# Crystals of space group R-3: calculated formation energy and density

Using CP2K, I obtained the formation energy and density of 13 crystals of space group R-3 at the PBE+D3 level. These calculated values are listed in the table.

```
crystal    formation energy (eV/atom)  density (g/cm³)
MgSbSe3                        −0.463            4.694
AsHS3                           0.206            3.390
La2AlGaO6                      −3.005            6.764
NaBiO3                         −1.176            6.164
In2O3                          −1.506            6.592
AsHSe3                          0.239            5.675
AsTe3H                          0.231            6.374
LiBiO3                         −1.204            6.862
SrSbSe3                        −0.786            4.562
Ga2InBiO6                      −1.557            7.484
Ba2BiSbO6                      −1.988            7.062
AsHO3                          −0.688            4.600
TeSO6                          −0.498            5.238
```

As a rule, though not without exception, a crystal with a higher density has a lower formation energy here. An exception is AsTe3H: its density of 6.374 g/cm³ is higher than that of SrSbSe3 (4.562 g/cm³), but its formation energy is higher, 0.231 eV/atom compared with −0.786 eV/atom.

Calculations of this kind do not show whether all of these crystals can be made, and some of them exist only on paper.